**Comparing electron affinity and minimum direct gap across films with (11-20) faces that contain phosphorus**

The table below lists the electron affinity and minimum direct gap of 10 films with (11-20) faces that contain phosphorus, all calculated with LDA in GPAW 26.7.0. All crystal structures come from an earlier relaxation with PBEsol.

| crystal | crystal structure | film | electron affinity (eV) | minimum direct gap (eV) |
|---|---|---|---|---|
| Al2SbP(11-20) | R3m | 10.3 Å | 4.79 | 0.81 |
| KNaZn2P2(11-20) | – | 8 Å, Na at the surface | 3.51 | 1.36 |
| AlP(11-20) | wurtzite | 13.5 Å | 4.25 | 1.81 |
| Al2InAsP2(11-20) | P3m1 | 8.0 Å | 4.28 | 1.47 |
| BaSrPI(11-20) | R3m | 9.2 Å | 2.30 | 1.19 |
| AlGaPN(11-20) | P3m1 | 5.3 Å | 4.66 | 1.19 |
| Ga3SbAsP(11-20) | P3m1 | 8.1 Å | 4.27 | 1.16 |
| GaInP2(11-20) | R3m | 7.9 Å | 4.32 | 0.94 |
| GaTlAsP(11-20) | P3m1 | 10.2 Å | 4.41 | 0.61 |
| Ga4AsPN2(11-20) | – | 7 Å, P at the surface | 4.71 | 0.63 |

When we compare the minimum direct gap with the electron affinity, we see that a larger minimum direct gap usually comes with a smaller electron affinity. This does not hold for Al2InAsP2(11-20) and BaSrPI(11-20), though: the minimum direct gap of Al2InAsP2(11-20) is larger (1.47 eV compared with 1.19 eV), yet its electron affinity is larger than that of BaSrPI(11-20) (4.28 eV compared with 2.30 eV). Likewise, for Al2SbP(11-20) and GaTlAsP(11-20) the minimum direct gap is larger for Al2SbP(11-20) (0.81 eV against 0.61 eV), but the electron affinity does not go along with it: 4.79 eV for Al2SbP(11-20) is larger than 4.41 eV for GaTlAsP(11-20). For the 5 crystals in the table that contain gallium, the mean minimum direct gap comes to 0.91 eV. For all the others it is 1.33 eV.